Films that contain indium, ionisation energy, electron affinity and band gap from calculation

The ionisation energy, electron affinity and band gap of 8 films that contain indium were calculated with LAK in VASP and are tabulated below. Structural relaxation preceded the calculations and was done with PBEsol.

```
crystal	crystal structure	film	ionisation energy (eV)	electron affinity (eV)	band gap (eV)
Al2GaInP4(010)	Cm	5.9 Å	5.800	4.860	0.940
Ga4InP5(11-20)	R3m	5.9 Å	5.693	4.796	0.897
InAs(110)	zinc blende	17.2 Å	5.173	4.140	1.033
AlIn2N3(110)	–	11 Å, Al at the surface	5.487	4.723	0.764
Al3InO6(100)	–	12 Å, In at the surface	6.821	2.923	3.898
Ga3In2As3P2(010)	Imm2	8.1 Å	5.189	3.930	1.258
GaIn4As2P3(11-20)	R3m	4.2 Å	5.562	3.532	2.030
GaInP2(11-20)	R3m	8.0 Å	5.690	3.869	1.821
```

Among these crystals the electron affinity is largest for Al2GaInP4(010) (4.860 eV) and smallest for Al3InO6(100) (2.923 eV). Crystals with a larger electron affinity generally have a smaller band gap. Although the electron affinity of Al2GaInP4(010) is larger than that of AlIn2N3(110) (4.860 eV against 4.723 eV), its band gap is larger (0.940 eV against 0.764 eV).